All 9 crystals of space group P3m1 that contain carbon in the table were calculated in VASP with rev-vdW-DF2, and the lattice parameter a, density, density of states near the Fermi level and formation energy given are the resulting values.

| crystal | a (Å) | density (g/cm³) | DOS within 0.2 eV of the Fermi level (states/eV per atom) | formation energy (eV/atom) |
|---|---|---|---|---|
| Si3Sn2C | 3.888 | 4.37 | 0.1 | 0.3683 |
| ZrSi4Ge2C3 | 3.071 | 4.46 | 0.3 | 0.0375 |
| VSi3C4 | 3.093 | 3.55 | 0.3 | −0.1043 |
| TaSi3C4 | 3.143 | 5.71 | 0.3 | −0.0841 |
| SiPb3C2 | 3.373 | 9.00 | 0.3 | 0.7911 |
| NbSi3C4 | 3.141 | 4.10 | 0.3 | −0.0515 |
| ZrSi2SnC2 | 3.140 | 5.31 | 0.3 | 0.0569 |
| PtSnPbC | 3.654 | 10.43 | 0.5 | 0.6058 |
| GePbCS | 3.242 | 7.08 | 0.5 | 0.4037 |

Of all the entries, PtSnPbC comes out with the highest density (10.43 g/cm³) and VSi3C4 with the lowest density (3.55 g/cm³). The density and the formation energy go roughly together in this table, in that a higher density usually comes with a higher formation energy.

Comparing TaSi3C4 and Si3Sn2C shows an exception. The density is higher for TaSi3C4 (5.71 g/cm³) than for Si3Sn2C (4.37 g/cm³). The formation energy, however, is lower for TaSi3C4 (−0.0841 eV/atom) than for Si3Sn2C (0.3683 eV/atom). In VSi3C4 3.55 g/cm³, NbSi3C4 4.10 g/cm³, TaSi3C4 5.71 g/cm³, where only one element moves down its group of the periodic table, the density goes up each time. The 3 crystals that contain lead have a mean density of 8.84 g/cm³, compared with 4.58 g/cm³ for the rest.

It should be kept in mind that this sort of calculation does not establish whether the crystals can be made, and some are purely hypothetical.